Calculations with r2SCAN in VASP provide the lattice parameter c and formation energy of the 7 crystals of the CdI2 type shown in the table below.

| crystal | c (Å) | formation energy (eV/atom) |
|---|---|---|
| SrSi2 | 5.1599 | -0.42 |
| CaSi2 | 4.9501 | -0.41 |
| BaSi2 | 5.3780 | -0.42 |
| Al2Cu | 6.2025 | -0.10 |
| PtBi2 | 5.5303 | -0.22 |
| CaGe2 | 4.9547 | -0.53 |
| AgAu2 | 7.2241 | -0.05 |

The formation energy is highest for AgAu2, at -0.05 eV/atom, and lowest for CaGe2, at -0.53 eV/atom. A higher formation energy is, for the most part, accompanied by a larger lattice parameter c. CaSi2 departs from this tendency. Its formation energy is higher than that of SrSi2 (-0.41 eV/atom against -0.42 eV/atom), yet its lattice parameter c is smaller (4.9501 Å against 5.1599 Å). The mean formation energy is -0.42 eV/atom among the 3 crystals that contain silicon and -0.23 eV/atom among those that do not.